Calculated formation energy and net spin moment per atom, crystals of space group P-1

The table lists formation energy and net spin moment per atom for 15 crystals of space group P-1. We compute all values with PBE+U in VASP.

| crystal | formation energy (eV/atom) | net moment per atom (μB) |
|---|---|---|
| FeCu2Mo2O8 | -1.60 | 0.000 |
| Na3CoB3O7 | -2.39 | 0.214 |
| Mn3Tl2Te6O18 | -1.54 | 0.172 |
| Li5V6O12 | -2.48 | 0.478 |
| Li5Fe2Ni3O10 | -1.68 | 0.650 |
| Rb2VI6O18 | -1.22 | 0.037 |
| V2FeCoO6 | -2.02 | 0.100 |
| Li6MnB4O10 | -2.63 | 0.238 |
| V2CdP4O14 | -2.61 | 0.190 |
| NaGdCl4 | -2.55 | 1.167 |
| Ni3Ag5Sb2O10 | -1.03 | 0.105 |
| KZr2MnF11 | -3.79 | 0.333 |
| BaYCr2O6 | -2.84 | 0.500 |
| VCu4O4 | -1.17 | 0.111 |
| NiPbAsO4 | -1.38 | 0.000 |

The net spin moment per atom and the formation energy tend to move in opposite directions: a larger net spin moment per atom usually comes with a lower formation energy. Compare Li5Fe2Ni3O10 with V2CdP4O14: the net spin moment per atom of Li5Fe2Ni3O10 is larger (0.650 μB against 0.190 μB), and still its formation energy is higher, at -1.68 eV/atom against -2.61 eV/atom. Likewise, the comparison of NaGdCl4 with KZr2MnF11 runs against the tendency. NaGdCl4 has the larger net spin moment per atom, 1.167 μB compared with 0.333 μB, but its formation energy of -2.55 eV/atom is higher than the -3.79 eV/atom we compute for KZr2MnF11.